For 13 crystals of space group P3m1, we calculated the band gap and volume per atom with revPBE, using GPAW. The results are collected in the table. The mean atomic mass in the table is not a result of the calculations. It follows directly from the chemical formula.

```
crystal	mean atomic mass (u)	band gap (eV)	volume per atom (Å³)
B2AsN	27.6	0.000	10.04
Ge2Sn	88.0	0.000	28.57
TaGaC2	68.7	0.000	14.21
Y2MgAu2Sn	119.1	0.000	24.42
GaInN2	53.1	0.158	14.25
Cd2TeSe	107.8	0.266	33.71
AlBP2	24.9	0.558	16.42
B2PN	16.7	0.566	8.98
InBN2	38.4	0.769	10.86
InAlN2	42.5	0.858	13.45
GaAlP2	39.7	1.520	21.46
MgZn2SeS2	49.7	1.632	22.85
SiC	20.0	1.756	10.68
```

The volume per atom ranges from 8.98 Å³ for B2PN to 33.71 Å³ for Cd2TeSe. Crystals with a larger volume per atom tend to have a higher mean atomic mass as well. One exception is AlBP2, whose volume per atom of 16.42 Å³ is larger than the 13.45 Å³ of InAlN2, whilst its mean atomic mass, 24.9 u, is lower than 42.5 u. Comparing GaAlP2 with TaGaC2 gives another case of this kind. Of the two, GaAlP2 has the larger volume per atom (21.46 Å³, compared with 14.21 Å³), yet its mean atomic mass (39.7 u) is lower than that of TaGaC2 (68.7 u). Averaged over the 5 crystals that contain nitrogen, the volume per atom comes to 11.52 Å³. The other crystals average 21.54 Å³.

The volumes here come from revPBE, which usually places them slightly above measured values. The densities are therefore slightly too low.